### Data for crystals that contain calcium: calculated minimum direct gaps

Listed here are 9 crystals that contain calcium with their minimum direct gaps. These are calculated values, obtained with HSE06 in the unnamed code, not measurements. The crystal structures were relaxed beforehand with PBE, a different method from the one used for the values here. The mean atomic mass listed here follows from the formula alone and is not an output of the calculations.

```json
[
  {"crystal": "Ca4Sb2O", "structure": "I4/mmm", "mean atomic mass (u)": 60.0, "minimum direct gap (eV)": 1.915},
  {"crystal": "CaLiAs", "structure": "P-62m", "mean atomic mass (u)": 40.6, "minimum direct gap (eV)": 1.992},
  {"crystal": "Ca2ZrTiO6", "structure": "I4/m", "mean atomic mass (u)": 31.5, "minimum direct gap (eV)": 4.435},
  {"crystal": "SrCaSi", "structure": "Pnma", "mean atomic mass (u)": 51.9, "minimum direct gap (eV)": 0.871},
  {"crystal": "CaTiSeO2", "structure": "P3m1", "mean atomic mass (u)": 39.8, "minimum direct gap (eV)": 2.281},
  {"crystal": "SrCaTi2O6", "structure": "P4/mmm", "mean atomic mass (u)": 31.9, "minimum direct gap (eV)": 3.395},
  {"crystal": "Ca4P2O", "structure": "I4/mmm", "mean atomic mass (u)": 34.0, "minimum direct gap (eV)": 2.329},
  {"crystal": "Ca2MgTeO6", "structure": "Fm-3m", "mean atomic mass (u)": 32.8, "minimum direct gap (eV)": 4.347},
  {"crystal": "CaO2", "structure": "I4/mmm", "mean atomic mass (u)": 24.0, "minimum direct gap (eV)": 5.082}
]
```

Broadly, the mean atomic mass moves against the minimum direct gap: a larger minimum direct gap mostly goes with a lower mean atomic mass. Compare Ca4Sb2O with SrCaSi: the minimum direct gap of Ca4Sb2O is larger (1.915 eV against 0.871 eV), while its mean atomic mass is higher (60.0 u against 51.9 u). This runs against the tendency. Of the crystals listed, CaO2 has the largest minimum direct gap, at 5.082 eV, and SrCaSi has the smallest minimum direct gap, at 0.871 eV.